Calculations with PBEsol in GPAW yield the distance to the site's neighbours and change in volume per atom of the 10 point defects in crystals that contain carbon in the table.

```
crystal  crystal structure                                             defect  mean distance to neighbours (Å)  change in volume (%)
SiC                 P6_3mc                                            16.7% N                           1.8737                 −1.48
Si2GeC              Pmn2_1                                              25% P                           2.2877                  8.57
Si4Ge3C              P-43m                          N-doped, cell of 32 atoms                           1.9723                 −4.69
ScTiC2                R-3m                                             25% Hf                           2.2731                  0.07
Mo3P2C                 R32                                           16.7% Ta                           2.4050                  1.67
TaNbVC3               P3m1                         Ti-doped, cell of 24 atoms                           2.1767                 −0.78
TaNbC2              P4/mmm                                           12.5% Ti                           2.2017                 −0.53
SiGe3C                 R3m                         Al-doped, cell of 40 atoms                           2.3953                  0.08
HfC                 I4/mmm  12.5% Sc, +0.5% biaxial strain in the (001) plane                           2.3235                 −0.05
GePb3C2               P3m1                                            12.5% B                           2.3411                 −0.21
```

A larger change in volume per atom mostly goes with a larger distance to the site's neighbours. A counterexample is Si2GeC with 25% P, whose change in volume per atom of 8.57 % is larger than the 0.08 % of Al-doped SiGe3C, while its distance to the site's neighbours, 2.2877 Å, is smaller than the 2.3953 Å found for Al-doped SiGe3C. No crystal in the table exceeds the distance to the site's neighbours of Mo3P2C with 16.7% Ta (2.4050 Å), and none falls below that of SiC with 16.7% N (1.8737 Å). A mean distance to the site's neighbours of 2.1322 Å holds for the 4 crystals that contain silicon, and one of 2.2868 Å for the others.